**Calculated maximum zone-centre phonon frequency without LO shift, band gap and mean nearest-neighbour distance of crystals that contain oxygen**

For 19 crystals that contain oxygen we calculated the maximum zone-centre phonon frequency without LO shift, band gap and mean nearest-neighbour distance with PBE in VASP, and the results are in the table below. The mean atomic mass column is taken from the formula rather than from the calculations.

| crystal | max. phonon at Γ, no LO shift (cm⁻¹) | band gap (eV) | mean nearest-neighbour distance (Å) | mean atomic mass (u) |
|---|---|---|---|---|
| GeO2 (C222_1) | 1000.3 | 3.2 | 1.75 | 34.88 |
| WGeO5 (I4mm) | 1022.1 | 1.8 | 1.82 | 48.07 |
| CdSiO3 (R-3c) | 771.0 | 2.4 | 1.92 | 37.70 |
| NiCu2O3 (P4_2/mmc) | 579.6 | 0.0 | 1.93 | 38.96 |
| Li2GeTeO6 (R3) | 728.1 | 1.8 | 1.93 | 31.01 |
| NaTi2BiO6 (R3) | 775.5 | 2.8 | 1.98 | 42.37 |
| ZrSnO4 (I4_1/amd) | 798.2 | 2.5 | 1.99 | 45.66 |
| Na2TeO4 (Fddd) | 776.6 | 2.3 | 1.99 | 33.94 |
| Mg4PdO6 (R-3c) | 680.3 | 2.0 | 2.02 | 27.24 |
| LiTe2O6 (Fd-3m) | 574.3 | 0.0 | 2.12 | 39.79 |
| Y2Hf2O7 (Fd-3m) | 778.4 | 3.3 | 2.13 | 58.80 |
| Li2ScInO4 (I-4m2) | 562.8 | 2.8 | 2.15 | 29.71 |
| TiNbPb2O6 (P4/mmm) | 590.7 | 0.0 | 2.16 | 65.12 |
| Sr2PdO3 (Immm) | 595.5 | 0.2 | 2.19 | 54.94 |
| YInO3 (R32) | 561.7 | 2.5 | 2.20 | 50.34 |
| RbTaO3 (cubic perovskite) | 466.1 | 2.0 | 2.20 | 62.88 |
| Li2Mg2Pb2O5 (P-3m1) | 584.0 | 0.3 | 2.23 | 50.63 |
| RbNa3O2 (P6/mmm) | 278.2 | 0.0 | 2.58 | 31.07 |
| Ca4BiSbO (I4mm) | 307.7 | 0.9 | 2.73 | 72.44 |

On the whole, the maximum zone-centre phonon frequency without LO shift and the mean nearest-neighbour distance move in opposite directions: a higher maximum zone-centre phonon frequency without LO shift tends to come with a smaller mean nearest-neighbour distance. Y2Hf2O7 and NiCu2O3 go the other way. Although the maximum zone-centre phonon frequency without LO shift of Y2Hf2O7 (778.4 cm⁻¹) is higher than that of NiCu2O3 (579.6 cm⁻¹), the mean nearest-neighbour distance of Y2Hf2O7 (2.13 Å) is larger than that of NiCu2O3 (1.93 Å). We see this again for ZrSnO4 compared with CdSiO3: the maximum zone-centre phonon frequency without LO shift is 798.2 cm⁻¹ for ZrSnO4 and 771.0 cm⁻¹ for CdSiO3, so ZrSnO4 has the higher maximum zone-centre phonon frequency without LO shift, but the mean nearest-neighbour distance of ZrSnO4 is larger at 1.99 Å versus 1.92 Å. Of all crystals in the table, WGeO5 has the highest maximum zone-centre phonon frequency without LO shift (1022.1 cm⁻¹) and RbNa3O2 the lowest maximum zone-centre phonon frequency without LO shift (278.2 cm⁻¹).